## Table of maximum atomic spin moment, gap between filled and empty levels, change in volume per atom and distance to the site's neighbours for point defects in crystals that contain niobium

The table lists the maximum atomic spin moment, gap between filled and empty levels, change in volume per atom and distance to the site's neighbours of 10 point defects in crystals that contain niobium. All values were calculated with PBEsol in the unnamed code.

| crystal | crystal structure | defect | max. spin moment of an atom (μB) | gap between filled and empty levels (eV) | change in volume (%) | mean distance to neighbours (Å) |
|---|---|---|---|---|---|---|
| NbTl3S4 | I-43m | 8.33% Hg | 0.28 | 0.071 | -1.423 | 2.903 |
| K3NbO8 | I-42m | 16.7% Ca | 0.23 | 0.000 | -3.050 | 2.752 |
| HfNb3O6 | R-3 | Br-doped, cell of 40 atoms | 0.18 | 0.000 | 2.068 | 2.619 |
| Y2TaNbO8 | P1 | N-doped, cell of 24 atoms | 0.47 | 0.424 | 1.098 | 2.259 |
| Nb2Ag2N3F3 | C2 | 25% Co | 1.70 | 0.325 | 0.572 | 2.090 |
| Ta3NbN4O4 | Cm | 12.5% C | 0.30 | 0.220 | 0.891 | 1.993 |
| LaNbO4 | I4_1/a | 12.5% Hf | 0.10 | 0.000 | -0.041 | 1.979 |
| NbGaO4 | P2/c | Mo-doped, cell of 48 atoms | 0.49 | 0.084 | -0.084 | 1.970 |
| Li2TaNbO6 | R3 | Ti-doped, cell of 40 atoms | 0.10 | 0.000 | -0.500 | 1.970 |
| TaNbO5 | P1 | Ti-doped, cell of 42 atoms | 0.08 | 0.000 | -0.523 | 1.914 |

In most cases, a larger maximum atomic spin moment goes with a larger gap between filled and empty levels. There may be exceptions. Nb2Ag2N3F3 with 25% Co and N-doped Y2TaNbO8 go against this trend. The maximum atomic spin moment of Nb2Ag2N3F3 with 25% Co is larger (1.70 μB against 0.47 μB). But its gap between filled and empty levels is smaller (0.325 eV against 0.424 eV).